**Selenium-doped crystals, computed substitution energy and change in volume per atom**

For 8 selenium-doped crystals, substitution energy and change in volume per atom were calculated with PET-OMAD-S+D3(BJ), using UPET 0.3.1. The results are tabulated below.

```
crystal    crystal structure                      defect  substitution energy (eV)  change in volume (%)
CdS              zinc blende  Se-doped, cell of 32 atoms                       0.4                  0.80
Sb2Te2S                 P3m1  Se-doped, cell of 45 atoms                       0.1                  0.36
In2AsP                 P-4m2  Se-doped, cell of 24 atoms                      -0.3                  1.52
AlGa2As2P               Imm2  Se-doped, cell of 30 atoms                      -0.4                  0.19
GaIn2As3               I-4m2  Se-doped, cell of 30 atoms                      -0.4                  0.44
AlP              zinc blende  Se-doped, cell of 54 atoms                      -0.6                  0.33
AlAs                wurtzite  Se-doped, cell of 36 atoms                      -0.6                 -0.18
MgZnCdTe3             P6_3mc  Se-doped, cell of 36 atoms                      -0.7                 -1.22
```

Change in volume per atom and substitution energy tend to rise together: where change in volume per atom is larger, substitution energy is usually higher. Se-doped In2AsP and Se-doped CdS break the pattern. Change in volume per atom: 1.52 % for Se-doped In2AsP, 0.80 % for Se-doped CdS. Substitution energy: -0.3 eV for Se-doped In2AsP, 0.4 eV for Se-doped CdS, so the substitution energy of Se-doped In2AsP is lower.

Defects here carry no charge. Energies are given for atoms exchanged with the pure elements.